Minimum optical phonon frequency, Debye temperature and Poisson's ratio of crystals that contain phosphorus

For 15 crystals that contain phosphorus, the minimum optical phonon frequency, Debye temperature and Poisson's ratio below were calculated with PET-OMat-S using UPET.

| crystal | min. optical phonon at Γ (cm⁻¹) | elastic Debye temperature (K) | Poisson's ratio |
|---|---|---|---|
| AlIn4SbAs5P (Cm) | 36.23 | 192 | 0.3504 |
| YNi2P2C (I4/mmm) | -78.57 | 440 | 0.3430 |
| Ni2Sb2PCl (P2_1) | 43.93 | 280 | 0.3249 |
| In2SbP (C222) | 23.21 | 213 | 0.3205 |
| MgCdPCl (Pmm2) | 54.66 | 229 | 0.3026 |
| In4SbAs2P (R3m) | 28.84 | 221 | 0.2881 |
| In3BP4 (P-43m) | 72.51 | 349 | 0.2729 |
| AlGa3P2N2 (P3m1) | 62.50 | 489 | 0.2639 |
| Ga3In3As4P2 (Cm) | 42.04 | 282 | 0.2623 |
| Ba2PBr (R-3m) | 56.75 | 184 | 0.2549 |
| Mn2P (I4/mcm) | 167.29 | 476 | 0.2547 |
| TaAsP (C2/m) | 117.21 | 370 | 0.2522 |
| Al3B2P5 (R3m) | 76.70 | 626 | 0.2510 |
| LiPSe2 (C2/m) | 58.33 | 218 | 0.2157 |
| Mn2AlP (P2_1) | 162.47 | 573 | 0.2102 |

The highest Poisson's ratio belongs to AlIn4SbAs5P (0.3504), the lowest Poisson's ratio to Mn2AlP (0.2102). The minimum optical phonon frequency mostly falls as the Poisson's ratio rises, being lower in crystals whose Poisson's ratio is higher. Against this, Ni2Sb2PCl has a higher Poisson's ratio than In4SbAs2P (0.3249 against 0.2881) but a higher minimum optical phonon frequency (43.93 cm⁻¹ against 28.84 cm⁻¹). Crystals that contain antimony (4 in the table) average 0.3210 in Poisson's ratio, the remaining ones 0.2621.

Phonon frequencies listed as negative are imaginary. A structure with such a mode is not stable in the form given.